Table of bulk modulus, basal-plane product of resistivity and mean free path and volume per atom for crystals of space group P-3m1 that contain silver

For 10 crystals of space group P-3m1 that contain silver, the bulk modulus, basal-plane product of resistivity and mean free path and volume per atom were calculated with PBEsol, using VASP 6.6.1, and are collected in the table below.

```
crystal   bulk modulus (GPa)  basal-plane product of resistivity and mean free path (×10⁻¹⁶ Ω m²)  volume per atom (Å³)
AgAuSn2                   80                                                                 9.74                22.529
CuAgSb2                   88                                                                 9.34                20.936
CuAgSn2                   82                                                                 9.01                20.333
Ag2AuSn                  100                                                                 8.14                18.763
InAg2Au                  103                                                                 8.71                18.200
LiCd2Ag3                  83                                                                 9.68                17.346
CuAgGe2                   93                                                                 7.79                17.049
Li2CdAg3                  66                                                                10.49                16.222
InCu2Ag                  106                                                                 7.90                15.665
NiCu2Ag                  160                                                                 7.20                12.560
```

The highest bulk modulus belongs to NiCu2Ag, at 160 GPa. The lowest bulk modulus belongs to Li2CdAg3, at 66 GPa. The bulk modulus mostly runs against the basal-plane product of resistivity and mean free path: crystals with a larger basal-plane product of resistivity and mean free path generally show a lower bulk modulus. An exception can be seen in InAg2Au and CuAgGe2. With a basal-plane product of resistivity and mean free path of 8.71 ×10⁻¹⁶ Ω m² against 7.79 ×10⁻¹⁶ Ω m², InAg2Au has the larger basal-plane product of resistivity and mean free path, and still its bulk modulus is higher: 103 GPa against 93 GPa for CuAgGe2.